# A table of effective electron mass, minimum direct gap and effective hole mass for crystals of three elements

The table below collects the effective electron mass, minimum direct gap and effective hole mass for 13 crystals of three elements, computed with BLYP in SIESTA. These calculations start from structures relaxed earlier with another method, namely r2SCAN. One column doesn't come from the calculations at all. The mean atomic mass follows directly from each formula.

```
crystal	structure	electron mass (mₑ)	mean atomic mass (u)	minimum direct gap (eV)	hole mass (mₑ)
SnSiO4	P-3m1	0.44	35	1.611	2.173
Ca2HfO4	Pbam	0.70	46	3.928	1.496
B2SbAs	R3m	0.31	55	1.593	0.227
Ga3In2N5	R3m	0.07	51	0.347	0.215
Al5InN6	P4/mmm	0.47	28	3.488	0.472
YAl5N6	P4/mmm	0.18	26	0.677	0.267
TiSiO4	P-3m1	1.21	23	3.264	1.125
Ba2Bi2O5	P2_1/c	0.58	86	2.088	1.499
Ca2PbO4	Pbam	0.39	50	1.800	1.901
B2SbP	R3m	0.32	44	1.649	0.259
SiGeO4	P-3m1	0.52	27	3.708	1.880
Ca2GeO4	Pbam	0.40	31	3.018	1.984
SiCO4	P-3m1	0.46	17	1.877	1.291
```

On the whole, effective electron mass and minimum direct gap go up together, in the sense that crystals whose effective electron mass is larger mostly have a larger minimum direct gap. One exception is SnSiO4 against Ca2PbO4: SnSiO4 has the larger effective electron mass (0.44 mₑ against 0.39 mₑ), yet its minimum direct gap is smaller, 1.611 eV against 1.800 eV. Split the table into the 8 crystals that contain oxygen and the others, and the mean minimum direct gap is 2.662 eV for the first group and 1.551 eV for the second. Nothing in the table has a minimum direct gap above that of Ca2HfO4, 3.928 eV, or below that of Ga3In2N5, 0.347 eV.